Calculated values for crystals that contain gallium: band gap, mean nearest-neighbour distance and formation energy

Collected below are the band gap, mean nearest-neighbour distance and formation energy of 10 crystals that contain gallium, obtained from revPBE calculations carried out with VASP. The column for mean atomic mass stands apart from the others, being derived from the formula rather than calculated.

| crystal | band gap (eV) | mean nearest-neighbour distance (Å) | formation energy (eV/atom) | mean atomic mass (u) |
|---|---|---|---|---|
| GaAuRu2 (P4/mmm) | 0.000 | 2.65 | 0.15 | 117 |
| YSc2GaN4 (I4/mmm) | 0.601 | 2.21 | -1.14 | 38 |
| YScGa2O6 (R3) | 3.255 | 2.04 | -2.45 | 37 |
| GaAuRe2 (P4/mmm) | 0.000 | 2.67 | 0.52 | 160 |
| ScGaO3 (R32) | 3.584 | 2.03 | -2.46 | 33 |
| GaFe2Au (P4/mmm) | 0.000 | 2.66 | 0.04 | 95 |
| GaAuMo2 (P4/mmm) | 0.000 | 2.77 | 0.17 | 115 |
| AlGaSbAs (P3m1) | 0.000 | 2.57 | -0.24 | 73 |
| YGaO3 (R32) | 2.941 | 2.10 | -2.42 | 41 |
| ScGaN2 (C2/m) | 1.247 | 2.16 | -0.76 | 36 |

Where the mean nearest-neighbour distance is larger, the band gap is usually smaller.